# Table of mean nearest-neighbour distance, density and longitudinal speed of sound for crystals that contain zinc

I used UPET with PET-OMAD-S to calculate the mean nearest-neighbour distance, density and longitudinal speed of sound for 13 crystals that contain zinc. The table gives the values I obtained.

| crystal | structure | mean nearest-neighbour distance (Å) | density (g/cm³) | longitudinal speed of sound (km/s) |
|---|---|---|---|---|
| MgZnO2 | R3m | 1.971 | 4.256 | 6.6 |
| Li4Zn4AsP3 | P-43m | 2.471 | 4.050 | 5.7 |
| VZn3N3 | P6_3/mmc | 1.872 | 5.770 | 5.6 |
| Zn4PC4N7 | P1 | 1.442 | 3.245 | 5.3 |
| ZnCuAgGeS4 | I-4 | 2.297 | 4.663 | 4.9 |
| CaZn2SbN | Pmmm | 2.324 | 5.857 | 4.7 |
| Zn3TeS2 | P3m1 | 2.364 | 4.880 | 4.6 |
| ZnSnAs2 | Ama2 | 2.483 | 5.539 | 4.1 |
| Zn4Te3S | Cc | 2.477 | 5.476 | 4.0 |
| Zn5Te3Se2 | R3m | 2.515 | 5.598 | 3.9 |
| Y3Zn2Tl | P-3m1 | 3.039 | 7.132 | 3.7 |
| YZn | R-3m | 2.973 | 5.327 | 3.6 |
| ZnSn4Te5 | I4/mmm | 2.988 | 6.670 | 3.3 |

In general I found that a higher longitudinal speed of sound goes together with a smaller mean nearest-neighbour distance, but not in every case. I noticed at least one case that does not fit. With 5.7 km/s, the longitudinal speed of sound of Li4Zn4AsP3 is higher than the 4.9 km/s of ZnCuAgGeS4, but the mean nearest-neighbour distance of Li4Zn4AsP3 is larger, at 2.471 Å against 2.297 Å. I found the highest longitudinal speed of sound for MgZnO2, at 6.6 km/s, while the lowest belongs to ZnSn4Te5, at 3.3 km/s. The mean longitudinal speed of sound is 3.9 km/s among the 4 crystals that contain tellurium and 4.9 km/s among those that do not.